### The minimum direct gaps of crystals that contain boron

The values in the table come from HSE06 calculations in PySCF 2.15.1 and give the minimum direct gaps of 13 crystals that contain boron. For the structures, we rely on a prior relaxation with PBEsol. The mean atomic mass is given by the formula and is not a calculated result.

```
crystal,mean atomic mass (u),minimum direct gap (eV)
AlB3N4 (P-43m),14.43,5.0
BP (zinc blende),20.89,4.4
B4Sb2AsP (P3m1),49.08,1.4
AlBPN (P3m1),20.69,2.3
BAs (zinc blende),42.87,4.2
BAsO4 (I-4),24.95,6.7
Al3BSb2As2 (Pmm2),60.64,0.6
Al2GaBP4 (Pmm2),32.30,1.5
B3AsPN (P3m1),25.39,0.8
B2PN (P-4m2),16.65,1.4
AlB3As4 (P-43m),44.89,1.6
BNO4 (I-4),14.80,8.9
Al2GaBSb4 (Pmm2),77.69,0.8
```

- The minimum direct gap ranges from 0.6 eV for Al3BSb2As2 to 8.9 eV for BNO4.
- The minimum direct gap and the mean atomic mass largely run against each other: a larger minimum direct gap usually comes with a lower mean atomic mass.
- The tendency does not hold for BAs and B2PN. With 4.2 eV against 1.4 eV, BAs has the larger minimum direct gap, yet its mean atomic mass is higher: 42.87 u against 16.65 u.
- For the crystals that contain antimony, 3 in number, the mean minimum direct gap is 0.9 eV, while the remaining crystals average 3.7 eV.

Whether every crystal in this list can be made remains open, since calculations like these do not address it. Some are known only on paper.